Calculated c-axis lattice thermal conductivity at 300 K and mean nearest-neighbour distance of crystals of two elements

The following values of c-axis lattice thermal conductivity at 300 K and mean nearest-neighbour distance were obtained from PET-OMat-S+D3(BJ) calculations in UPET for 13 crystals of two elements.

| crystal | c-axis lattice thermal conductivity at 300 K (W/(m K)) | mean nearest-neighbour distance (Å) |
|---|---|---|
| BaSe3 (P-42_1m) | 1.0 | 2.65 |
| CdS (P6_3mc) | 9.6 | 2.54 |
| MoSe2 (P6_3/mmc) | 3.0 | 2.53 |
| AlSe (P-6m2) | 1.0 | 2.46 |
| TiO2 (I4_1/amd) | 5.1 | 1.94 |
| GeO2 (rutile) | 50.5 | 1.89 |
| GeO2 (I4_1/amd) | 28.1 | 1.89 |
| Al2O3 (R-3c) | 38.1 | 1.86 |
| B6As (R-3m) | 103.8 | 1.77 |
| SiO2 (rutile) | 110.0 | 1.77 |
| SiO2 (P3_121) | 12.4 | 1.62 |
| MoN2 (P6_3/mmc) | 149.5 | 1.61 |
| B6O (R-3m) | 207.2 | 1.57 |

For the 3 crystals that contain selenium, the c-axis lattice thermal conductivity at 300 K averages 1.7 W/(m K). The other crystals average 71.4 W/(m K). As a general tendency, the mean nearest-neighbour distance is smaller where the c-axis lattice thermal conductivity at 300 K is higher. The tendency does not hold for every pair. For GeO2 (rutile), the c-axis lattice thermal conductivity at 300 K is higher than for SiO2 (P3_121) (50.5 W/(m K) and 12.4 W/(m K)), but the mean nearest-neighbour distance is larger (1.89 Å and 1.62 Å).